Change in volume per atom and distance to the site's neighbours of point defects in crystals that contain oxygen

For 15 point defects in crystals that contain oxygen, we calculated the change in volume per atom and distance to the site's neighbours using LDA as implemented in VASP, and the results are collected here.

\begin{tabular}{lrrrr}
\hline
crystal & crystal structure & defect & change in volume (\%) & mean distance to neighbours (Å) \\
\hline
SiO2 & P4\_12\_12 & 12.5\% B & -6.1 & 1.446 \\
SbPO5 & C2/c & N-doped, cell of 28 atoms & 0.7 & 1.622 \\
Fe2SiO4 & spinel & Al-doped, cell of 28 atoms & 1.0 & 1.767 \\
Zn3CdO4 & P3m1 & 8.33\% Al & -0.3 & 1.801 \\
Si2N2O & Cmc2\_1 & F-doped, cell of 30 atoms & 2.2 & 1.859 \\
Re3MoO12 & Cmmm & 8.33\% H & -0.2 & 1.875 \\
Si3SnO8 & C2/m & Al-doped, cell of 36 atoms & 1.2 & 1.890 \\
MgScGaO4 & R3m & Ti-doped, cell of 28 atoms & 1.1 & 1.931 \\
Mg2TiGeO6 & R3 & Hf-doped, cell of 40 atoms & 1.4 & 2.056 \\
Al3GaO6 & R3 & Zr-doped, cell of 40 atoms & 3.3 & 2.106 \\
MgZnO2 & P3m1 & Y-doped, cell of 36 atoms & 3.1 & 2.140 \\
MgO & rock salt & Ga-doped, cell of 32 atoms & 2.1 & 2.156 \\
Gd2O3 & P-3m1 & 5.56\% N & 0.1 & 2.240 \\
BaSrO2 & R-3m & Y-doped, cell of 28 atoms & -2.5 & 2.335 \\
Ba2CaIrO6 & Fm-3m & La-doped, cell of 30 atoms & -1.1 & 2.848 \\
\hline
\end{tabular}

Across these crystals, the distance to the site's neighbours gives little guide to the change in volume per atom. Among these crystals, Zr-doped Al3GaO6 has the largest change in volume per atom (3.3 %) and SiO2 with 12.5% B the smallest (-6.1 %). The mean change in volume per atom comes to 1.9 % across the 4 crystals that contain magnesium, and to -0.2 % across the others.